### Effective hole mass and effective electron mass: crystals of three elements

This table holds calculated effective hole mass and effective electron mass for 10 crystals of three elements. The method is revPBE, and the program is Quantum ESPRESSO 7.5. The crystal structures were relaxed beforehand with PBEsol, a different method from the one used here. The mean atomic mass is not a calculated result. It follows from the formula.

| crystal | structure | mean atomic mass (u) | hole mass (mₑ) | electron mass (mₑ) |
|---|---|---|---|---|
| Al2AsP | R3m | 40.0 | 0.29 | 0.3 |
| MgHgS2 | P3m1 | 72.3 | 0.36 | 0.1 |
| Tl2SnSe3 | P-1 | 127.4 | 0.37 | 0.3 |
| Ga5InN6 | Cm | 45.6 | 0.42 | 0.1 |
| SiGe5N8 | R-3m | 35.9 | 0.78 | 0.4 |
| HfSiC2 | P3m1 | 57.6 | 0.86 | 0.6 |
| LiPN2 | I-42d | 16.5 | 1.26 | 0.5 |
| B6PN5 | R3 | 13.8 | 1.35 | 0.4 |
| TiSiC2 | P3m1 | 25.0 | 1.66 | 0.8 |
| Y2Si2O7 | C2/m | 31.5 | 2.64 | 0.6 |

Split the table: 4 crystals contain silicon. Their mean effective electron mass is 0.6 mₑ, against 0.3 mₑ for the rest. Crystals with a larger effective hole mass mostly have a larger effective electron mass too. Al2AsP and Ga5InN6 are one counterexample. The effective hole mass of Ga5InN6 (0.42 mₑ) is larger than that of Al2AsP (0.29 mₑ), but the effective electron mass of Ga5InN6 (0.1 mₑ) is smaller than that of Al2AsP (0.3 mₑ).